Below are minimum direct gaps of 9 crystals of space group P2/c that contain oxygen. None of the values is measured. They were computed in VASP 6.6.1 with r2SCAN. Before these calculations, each structure was relaxed with PBEsol. Mean atomic mass is derived from the formula. It is not an output of the calculations.

```
crystal,minimum direct gap (eV),mean atomic mass (u)
ZrTiO4,3.3,33.8
MgNb2O6,0.9,34.0
NbInO4,3.9,45.3
TaAlO4,4.4,45.3
HfTiO4,3.4,48.4
YTaO4,4.9,55.6
TaInO4,4.4,60.0
LaTaO4,4.6,64.0
LuTaO4,4.9,70.0
```

- The 5 crystals that contain tantalum have a mean minimum direct gap of 4.6 eV. The others average 2.9 eV.
- The trend is positive. A larger minimum direct gap usually comes with a higher mean atomic mass.
- The trend fails for TaAlO4 and HfTiO4. By minimum direct gap, TaAlO4 is ahead: 4.4 eV against 3.4 eV. By mean atomic mass, the result is lower for TaAlO4: 45.3 u against 48.4 u.